This table gives the density, formation energy and mean nearest-neighbour distance of 9 crystals that contain selenium. Every value was computed with rVV10 using the unnamed code.

```
crystal	structure	density (g/cm³)	formation energy (eV/atom)	mean nearest-neighbour distance (Å)
Cd3SnTeSe3	P4mm	6.428	-0.42	2.873
NbW2MoSe8	P-6m2	7.569	-0.57	2.588
GaHgSeS	P-6m2	5.706	-0.23	2.508
Pb2SeS	Amm2	7.669	-0.58	2.811
Ga4Te5Se	Cm	5.739	-0.16	2.761
Ta2WTe2Se2S2	P3m1	8.064	-0.52	2.631
Ta3WTe3Se5	P3m1	8.525	-0.45	2.689
Au8WSe6S	P3m1	9.377	0.33	2.560
Ga3InSe4	P3m1	4.955	-0.52	2.551
```

Values of mean nearest-neighbour distance range from 2.508 Å for GaHgSeS up to 2.873 Å for Cd3SnTeSe3. Comparing mean nearest-neighbour distance with density across the entries reveals no clear pattern. Close in mean nearest-neighbour distance, at 2.560 Å and 2.551 Å, the crystals Au8WSe6S and Ga3InSe4 still differ markedly in density, with 9.377 g/cm³ and 4.955 g/cm³.